Crystals that contain silicon and their formation energies

Calculations with PBEsol, run in VASP, provide the formation energies of the 10 crystals that contain silicon listed below. The column for mean atomic mass follows from the formula of each crystal and does not depend on the calculations.

```
crystal               mean atomic mass (u)  formation energy (eV/atom)
Au4SiSnSb4 (Amm2)                   142.17                        0.13
Ni2Pd2PtRuSi3 (Amm2)                 78.96                       −0.64
Ni4Pd4Si5Ge3 (Pm)                    63.67                       −0.52
Ti2TaSiC2 (P3m1)                     54.80                       −0.86
Si5GeSn2 (Pmm2)                      56.31                        0.09
NiRuSi4 (C2/m)                       45.35                       −0.47
Co2PdSi6 (Immm)                      43.64                       −0.50
Mg4Si3SnN8 (P3m1)                    25.77                       −0.81
Si4Ge3Sn2C3 (P3m1)                   50.31                        0.42
Al2Co4Si3Ge (Cm)                     44.66                       −0.55
```

The formation energy ranges from −0.86 eV/atom for Ti2TaSiC2 to 0.42 eV/atom for Si4Ge3Sn2C3. No clear relation between the mean atomic mass and the formation energy appears in this table. For the 4 crystals that contain tin, the formation energy averages −0.04 eV/atom. The other crystals have a mean value of −0.59 eV/atom.